In this exercise we work with 9 crystals that contain phosphorus, whose band gaps were computed at the PBEsol level in FLEUR MaX-R8.1. Structural relaxation was not part of these runs: it had been done before with PBE. The mean atomic mass is not a calculated result: it follows directly from the formula.

```json
[
  {"crystal": "Na3Li3P2", "structure": "P3m1", "mean atomic mass (u)": 19.0, "band gap (eV)": 1.04},
  {"crystal": "AlGaInP3", "structure": "Cm", "mean atomic mass (u)": 50.7, "band gap (eV)": 1.39},
  {"crystal": "RuP2", "structure": "Pnnm", "mean atomic mass (u)": 54.3, "band gap (eV)": 0.47},
  {"crystal": "SrGa2P2", "structure": "P6_3/mmc", "mean atomic mass (u)": 57.8, "band gap (eV)": 0.17},
  {"crystal": "ZrPdP2", "structure": "P4/nmm", "mean atomic mass (u)": 64.9, "band gap (eV)": 0.00},
  {"crystal": "GaInAsP", "structure": "Pmm2", "mean atomic mass (u)": 72.6, "band gap (eV)": 0.00},
  {"crystal": "In2AsP", "structure": "R3m", "mean atomic mass (u)": 83.9, "band gap (eV)": 0.00},
  {"crystal": "In4SbAsP2", "structure": "R3m", "mean atomic mass (u)": 89.7, "band gap (eV)": 0.00},
  {"crystal": "Bi4PClO4", "structure": "C2/m", "mean atomic mass (u)": 96.6, "band gap (eV)": 0.39}
]
```

The 3 crystals that contain arsenic have a mean band gap of 0.00 eV. The others average 0.58 eV. Mean atomic mass and band gap tend to move in opposite directions here, a higher mean atomic mass mostly coming with a smaller band gap. Bi4PClO4 runs against this trend. Its mean atomic mass is higher than that of ZrPdP2 (96.6 u against 64.9 u), yet its band gap is larger (0.39 eV against 0.00 eV).